We start from 8 films with (100) faces. For each of them the table gives the density of states near the Fermi level, mean nearest-neighbour distance and work function, calculated at the PBEsol level with VASP.

| crystal | crystal structure | film | DOS within 0.2 eV of the Fermi level (states/eV per atom) | mean nearest-neighbour distance (Å) | work function (eV) |
|---|---|---|---|---|---|
| MnGaFeBi(100) | Pmn2_1 | 4.1 Å | 1.01 | 2.530 | 4.3 |
| Ti8CN3(100) | Cmmm | 10.4 Å | 0.86 | 2.039 | 3.5 |
| CoNiB2(100) | Pmn2_1 | 5.9 Å | 0.61 | 1.910 | 5.3 |
| IrWO4(100) | Cmmm | 6.5 Å | 0.51 | 1.925 | 5.7 |
| CoNi2RuSi8(100) | – | 8 Å, Ru at the surface | 0.45 | 2.303 | 5.0 |
| InPd2(100) | Pnma | 11.3 Å | 0.41 | 2.690 | 4.4 |
| CuSnO2(100) | P4/nmm | 7.6 Å | 0.38 | 2.014 | 4.6 |
| Ti3SeO5(100) | – | 14 Å, Se at the surface | 0.31 | 1.975 | 5.5 |

In most cases, the crystal with the larger mean nearest-neighbour distance has the smaller work function. Compare InPd2(100) with Ti8CN3(100). Although InPd2(100) has the larger mean nearest-neighbour distance of the two (2.690 Å against 2.039 Å), its work function of 4.4 eV is larger than the 3.5 eV of Ti8CN3(100). Of the crystals in the table, IrWO4(100) has the largest work function, 5.7 eV, and Ti8CN3(100) has the smallest, 3.5 eV.